The table lists the density of states near the Fermi level and distance to the site's neighbours of 11 point defects in crystals that contain tungsten, all calculated with r2SCAN+rVV10 in VASP 6.6.1.

```
crystal    crystal structure                      defect  DOS within 0.4 eV of the Fermi level (states/eV per atom)  mean distance to neighbours (Å)
NbWSe4                 P-3m1                      25% Bi                                                       0.38                            2.887
WC                   WC type  Bi-doped, cell of 36 atoms                                                       0.18                            2.381
VWCN                     R3m                       25% O                                                       0.49                            2.274
ZrWTeSe3               P-3m1                    16.7% In                                                       0.24                            2.757
WB2                 P6_3/mmc                     12.5% O                                                       0.32                            1.950
Hf3WSe8                 Pmm2  Bi-doped, cell of 24 atoms                                                       0.45                            3.164
TaWMo2Se8              P-6m2  Hf-doped, cell of 36 atoms                                                       0.33                            2.631
TaWSi4                  C2/m  Zr-doped, cell of 36 atoms                                                       0.23                            2.707
WB                  I4_1/amd                       25% P                                                       0.41                            2.442
ZrPdWS6                   Cm  Bi-doped, cell of 27 atoms                                                       0.22                            2.988
Hf2Ti2WC5                R3m                       20% B                                                       0.28                            2.308
```

Bi-doped Hf3WSe8 has the largest distance to the site's neighbours in the table, 3.164 Å, and WB2 with 12.5% O has the smallest, at 1.950 Å. The distance to the site's neighbours does not follow the density of states near the Fermi level in any clear way within this set. For the distance to the site's neighbours, the mean is 2.860 Å over the 4 crystals that contain selenium and 2.436 Å over all others.